### Formation energy and lattice parameter a of crystals of space group P4/mmm that contain sulfur

We calculate the formation energy and lattice parameter a of 15 crystals of space group P4/mmm that contain sulfur. We use LDA and run the calculations in VASP 6.6.1. The table below shows the results. The column of mean atomic mass needs no calculation. The formula determines it.

```json
[
  {"crystal": "La2ScFeS6", "formation energy (eV/atom)": -1.56, "a (Å)": 4.67, "mean atomic mass (u)": 57},
  {"crystal": "WMoS6", "formation energy (eV/atom)": -0.13, "a (Å)": 4.61, "mean atomic mass (u)": 59},
  {"crystal": "CdSnTeS", "formation energy (eV/atom)": -0.31, "a (Å)": 4.21, "mean atomic mass (u)": 98},
  {"crystal": "SnPbSeS", "formation energy (eV/atom)": -0.51, "a (Å)": 4.16, "mean atomic mass (u)": 109},
  {"crystal": "BaNbSO2", "formation energy (eV/atom)": -2.56, "a (Å)": 4.12, "mean atomic mass (u)": 59},
  {"crystal": "SrNbSO2", "formation energy (eV/atom)": -2.60, "a (Å)": 4.01, "mean atomic mass (u)": 49},
  {"crystal": "GeSnSeS", "formation energy (eV/atom)": -0.31, "a (Å)": 4.00, "mean atomic mass (u)": 76},
  {"crystal": "BaMnSO2", "formation energy (eV/atom)": -1.78, "a (Å)": 3.99, "mean atomic mass (u)": 51},
  {"crystal": "CaNbSO2", "formation energy (eV/atom)": -2.55, "a (Å)": 3.94, "mean atomic mass (u)": 39},
  {"crystal": "SrMnSO2", "formation energy (eV/atom)": -1.84, "a (Å)": 3.86, "mean atomic mass (u)": 41},
  {"crystal": "SrCoSO2", "formation energy (eV/atom)": -1.45, "a (Å)": 3.86, "mean atomic mass (u)": 42},
  {"crystal": "Ge2SeS", "formation energy (eV/atom)": -0.27, "a (Å)": 3.83, "mean atomic mass (u)": 64},
  {"crystal": "ZnHgSeS", "formation energy (eV/atom)": -0.26, "a (Å)": 3.76, "mean atomic mass (u)": 94},
  {"crystal": "CaMnSO2", "formation energy (eV/atom)": -1.91, "a (Å)": 3.70, "mean atomic mass (u)": 32},
  {"crystal": "MgZnSeS", "formation energy (eV/atom)": -0.96, "a (Å)": 3.64, "mean atomic mass (u)": 50}
]
```

SrNbSO2 shows the lowest formation energy, −2.60 eV/atom. WMoS6 shows the highest, −0.13 eV/atom. Crystals with a higher formation energy mostly have a higher mean atomic mass as well.

BaNbSO2 has a formation energy of −2.56 eV/atom and a mean atomic mass of 59 u. SrCoSO2 has a higher formation energy, −1.45 eV/atom. Its mean atomic mass, 42 u, is nonetheless lower. This pair goes against the trend. Follow one element down its group: CaNbSO2 −2.55 eV/atom, SrNbSO2 −2.60 eV/atom, BaNbSO2 −2.56 eV/atom. The formation energy does not change in one direction. The 3 crystals that contain niobium have a mean formation energy of −2.57 eV/atom. The others have a mean of −0.94 eV/atom.